### Computed Drude plasma energy, volume per atom and product of resistivity and mean free path for a set of crystals with the fcc structure

The following table reports calculated Drude plasma energy, volume per atom and product of resistivity and mean free path for 12 crystals with the fcc structure. The calculations were made with r2SCAN+rVV10, and VASP 6.6.1 was used throughout.

| crystal | Drude plasma energy (eV) | volume per atom (Å³) | resistivity × mean free path (×10⁻¹⁶ Ω m²) |
|---|---|---|---|
| Ni | 7.787 | 10.4 | 4.39 |
| Ru | 10.781 | 13.5 | 3.51 |
| Rh | 10.329 | 13.7 | 3.23 |
| Ir | 10.744 | 14.2 | 3.73 |
| Pd | 7.373 | 14.8 | 4.39 |
| Pt | 8.896 | 15.2 | 3.57 |
| Al | 12.345 | 15.8 | 5.37 |
| Ag | 9.389 | 17.0 | 8.42 |
| Au | 9.158 | 17.4 | 8.46 |
| Pb | 9.578 | 30.5 | 8.10 |
| Ca | 4.611 | 42.9 | 12.79 |
| K | 4.286 | 74.8 | 22.58 |

Of the crystals in the table, K has the largest volume per atom, at 74.8 Å³, and Ni the smallest, at 10.4 Å³. In general, a larger volume per atom is accompanied by a larger product of resistivity and mean free path, though the relation is not strict. The tendency does not hold for Pt and Ni. With a volume per atom of 15.2 Å³, Pt lies above Ni at 10.4 Å³, yet the product of resistivity and mean free path of Pt is smaller, with 3.57 ×10⁻¹⁶ Ω m² against 4.39 ×10⁻¹⁶ Ω m².